Listed are 7 crystals that contain germanium together with their transverse speed of sound, maximum zone-centre phonon frequency without LO shift and estimated Vickers hardness. The numbers come from calculations with SevenNet-l3i5, run in SevenNet 0.13.0.

| crystal | transverse speed of sound (km/s) | max. phonon at Γ, no LO shift (cm⁻¹) | estimated Vickers hardness (GPa) |
|---|---|---|---|
| Si5Ge6Sn (C2) | 2.835 | 348 | 5.1 |
| Si3Ge3Sn2 (P3m1) | 2.370 | 391 | 3.8 |
| Si2Ge3Sn (Pmn2_1) | 2.537 | 426 | 4.4 |
| Si7GeC8 (R3m) | 5.943 | 881 | 18.9 |
| Si2Ge3SnN8 (Pm) | 3.802 | 912 | 10.4 |
| Si4GeSnN8 (P1) | 4.798 | 951 | 15.6 |
| Si3GeSn2N8 (Pm) | 3.536 | 955 | 8.7 |

Sorting the crystals by transverse speed of sound gives exactly the same order as sorting them by estimated Vickers hardness, with no exceptions. Of all entries, Si7GeC8 has the highest transverse speed of sound (5.943 km/s) and Si3Ge3Sn2 has the lowest transverse speed of sound (2.370 km/s).